For 14 films that contain gallium, the table gives the electron affinity, minimum direct gap and ionisation energy. These values come from calculations with r2SCAN, carried out in GPAW. For the structures themselves we relied on a previous relaxation with PBEsol.

| crystal | crystal structure | film | electron affinity (eV) | minimum direct gap (eV) | ionisation energy (eV) |
|---|---|---|---|---|---|
| Ga4InAs5(100) | I-4 | 4.6 Å | 4.247 | 0.7 | 4.94 |
| Al2GaInP4(010) | Cm | 5.9 Å | 4.954 | 0.8 | 5.72 |
| AlGaS3(100) | C2/m | 22.7 Å | 5.277 | 1.2 | 6.46 |
| AlGaPN(11-20) | P3m1 | 7.0 Å | 4.079 | 1.5 | 5.56 |
| GaSb(11-20) | wurtzite | 8.6 Å | 3.846 | 1.5 | 5.01 |
| GaAlAs2(11-20) | R3m | 16.0 Å | 4.174 | 1.6 | 5.41 |
| Ga2InP3(010) | Imm2 | 17.7 Å | 4.412 | 1.9 | 5.53 |
| Ga3AlN4(010) | Cm | 4.7 Å | 3.844 | 1.9 | 5.76 |
| Al2GaP3(010) | Imm2 | 17.4 Å | 4.356 | 2.0 | 5.82 |
| Ga2AsP(11-20) | R3m | 7.8 Å | 4.048 | 2.0 | 5.43 |
| Al2GaAs3(010) | Imm2 | 12.1 Å | 4.141 | 2.0 | 5.45 |
| AlGaAsN(11-20) | P3m1 | 3.6 Å | 3.096 | 2.6 | 5.74 |
| LiGaS2(100) | Pmn2_1 | 17.1 Å | 3.714 | 2.7 | 6.27 |
| Cs2Ga2Br3Cl3(110) | Fmm2 | 7.5 Å | 2.850 | 3.1 | 5.91 |

On the whole, crystals with a larger minimum direct gap have a smaller electron affinity, though there are exceptions. One exception is Al2GaP3(010) compared with GaSb(11-20). Although the minimum direct gap of Al2GaP3(010) is larger, at 2.0 eV against 1.5 eV, its electron affinity of 4.356 eV is larger than the 3.846 eV of GaSb(11-20). We see the same kind of departure with Ga2InP3(010) and AlGaPN(11-20). Here the minimum direct gap is larger for Ga2InP3(010) (1.9 eV) than for AlGaPN(11-20) (1.5 eV), and still the electron affinity of Ga2InP3(010) is larger, at 4.412 eV as opposed to 4.079 eV for AlGaPN(11-20). The electron affinity spans from 2.850 eV for Cs2Ga2Br3Cl3(110) up to 5.277 eV for AlGaS3(100). The 3 crystals that contain indium have a mean electron affinity of 4.538 eV, the others one of 3.948 eV.